### Shear modulus and Fermi velocity across crystals that contain copper, computed values

Each of the 6 crystals that contain copper in the table was calculated with PBE in GPAW 26.7.0, and the columns give the shear modulus and Fermi velocity that came out.

| crystal | shear modulus (GPa) | mean Fermi velocity (×10⁵ m/s) |
|---|---|---|
| CuIr (P4/mmm) | 71.4 | 3.33 |
| AlCoCu2 (P4/mmm) | 70.8 | 3.40 |
| ZrCu2Au (Heusler) | 40.9 | 4.54 |
| CuSnPF (P4/mmm) | 35.7 | 11.65 |
| AlCu3 (Fm-3m) | 33.8 | 11.72 |
| YCu (CsCl type) | 33.7 | 5.69 |

The highest Fermi velocity belongs to AlCu3 (11.72 ×10⁵ m/s), the lowest Fermi velocity to CuIr (3.33 ×10⁵ m/s). A lower shear modulus is usually found in the crystals with a higher Fermi velocity, although not in every case. An example that breaks the trend is CuSnPF, which has a higher Fermi velocity than YCu (11.65 ×10⁵ m/s and 5.69 ×10⁵ m/s) but a shear modulus that is higher (35.7 GPa and 33.7 GPa).